Calculated values of maximum gap near the Fermi level and substitution energy for 8 point defects in crystals that contain iron are given below. All runs used r2SCAN in VASP 6.6.1.

| crystal | crystal structure | defect | max. gap near the Fermi level (eV) | substitution energy (eV) |
|---|---|---|---|---|
| Ba2NbFeO6 | Fm-3m | Ta-doped, cell of 40 atoms | 1.026 | -0.584 |
| NaFeO2 | P4_12_12 | Mn-doped, cell of 32 atoms | 0.937 | -0.159 |
| BiFeO3 | R3c | Li-doped, cell of 40 atoms | 0.707 | 0.973 |
| CrFeO3 | R-3 | Co-doped, cell of 40 atoms | 0.759 | 1.320 |
| FeBO3 | R-3c | Co-doped, cell of 40 atoms | 0.826 | 1.711 |
| CsFeS2 | Immm | N-doped, cell of 32 atoms | 0.620 | 2.459 |
| LiLa2FeO6 | R-3 | S-doped, cell of 40 atoms | 0.877 | 3.851 |
| CaFe2Si4O12 | C2 | N-doped, cell of 38 atoms | 1.078 | 4.663 |

N-doped CaFe2Si4O12 came out with the largest maximum gap near the Fermi level (1.078 eV), while N-doped CsFeS2 had the smallest maximum gap near the Fermi level (0.620 eV). Across these crystals, the maximum gap near the Fermi level showed no clear dependence on the substitution energy.

Neutral defects only. Energies are for atoms exchanged with the pure elements.